### Maximum atomic spin moment and maximum gap near the Fermi level of point defects in crystals that contain oxygen

Listed are 8 point defects in crystals that contain oxygen and their maximum atomic spin moment and maximum gap near the Fermi level. The calculations used AM05 and were carried out in SIESTA. Before these calculations, the structures had been relaxed with PBEsol.

| crystal | crystal structure | defect | max. spin moment of an atom (μB) | max. gap near the Fermi level (eV) |
|---|---|---|---|---|
| LaAlO3 | R-3c | Cd-doped, cell of 40 atoms | 0.106 | 4.10 |
| SrAs2O6 | P-31m | Ge-doped, cell of 27 atoms | 0.087 | 3.49 |
| LaYTa2O8 | C2 | Ta vacancy (site 1 of 2), cell of 23 atoms | 1.085 | 3.16 |
| Li2TaNbO6 | R3 | Ta vacancy, cell of 39 atoms | 0.965 | 2.69 |
| BaTiO3 | R3m | Fe-doped, cell of 35 atoms | 3.118 | 1.04 |
| MnCr2O4 | spinel | O vacancy (site 1 of 2), cell of 27 atoms | 4.466 | 0.62 |
| TiNiO3 | R-3 | In-doped, cell of 40 atoms | 1.462 | 0.36 |
| NiO | R-3m | O interstitial, cell of 29 atoms | 1.141 | 0.32 |

Where the maximum gap near the Fermi level is larger, the maximum atomic spin moment is mostly smaller. Not every crystal fits. Fe-doped BaTiO3 has the larger maximum gap near the Fermi level (1.04 eV, against 0.32 eV for the O interstitial in NiO) but the larger maximum atomic spin moment (3.118 μB, against 1.141 μB). The O vacancy in MnCr2O4 has the largest maximum atomic spin moment in the table, 4.466 μB. The smallest maximum atomic spin moment belongs to Ge-doped SrAs2O6, at 0.087 μB.